The data set covers 7 crystals that contain potassium. For each of them it gives the density and refractive index at 193 nm, calculated with PBEsol using VASP.

```
crystal	density (g/cm³)	refractive index at 193 nm
KNa3H4S4 (P1)	1.4	2.02
K3NaH4S4 (P1)	1.3	1.98
KHS (Pmc2_1)	1.3	1.84
KCdF3 (cubic perovskite)	4.1	1.68
KO (P4_2/mnm)	2.2	1.68
Rb2KNb3O9 (P3m1)	5.3	1.58
K2TaNbO6 (R3m)	5.8	1.06
```

On the whole, refractive index at 193 nm and density move in opposite directions: where the refractive index at 193 nm is higher, the density tends to be lower. For KNa3H4S4 and KHS the tendency is reversed: refractive index at 193 nm 2.02 against 1.84, density 1.4 g/cm³ against 1.3 g/cm³, so KNa3H4S4 has the higher refractive index at 193 nm but the higher density. Of all entries, KNa3H4S4 has the highest refractive index at 193 nm (2.02) and K2TaNbO6 the lowest (1.06). For the crystals that contain sulfur, 3 in number, the mean refractive index at 193 nm is 1.95. The rest come to 1.50.